This file covers 7 sheets that contain sulfur. Their effective electron mass and band gap are results of calculations with r2SCAN+D3(BJ) in GPAW 26.7.0, not measured values.

```
crystal            form  electron mass (mₑ)  band gap (eV)
HfPtSe2S2      2 layers                 0.4          0.518
GeSnS4         3 layers                 0.2          1.527
BiSbS3         2 layers                 0.3          1.212
GaInS3         2 layers                 0.3          2.494
W4Se7S     single layer                 0.3          1.708
Hf3Se5S        2 layers                 0.4          0.986
Ga4SeS3        3 layers                 0.2          2.119
```

GaInS3 shows the largest band gap in the set, 2.494 eV, while HfPtSe2S2 shows the smallest, 0.518 eV. A larger effective electron mass goes, for most of the crystals, with a smaller band gap. One case that departs from this is GaInS3, whose effective electron mass of 0.3 mₑ exceeds the 0.2 mₑ of GeSnS4, while its band gap of 2.494 eV is larger than the 1.527 eV of GeSnS4.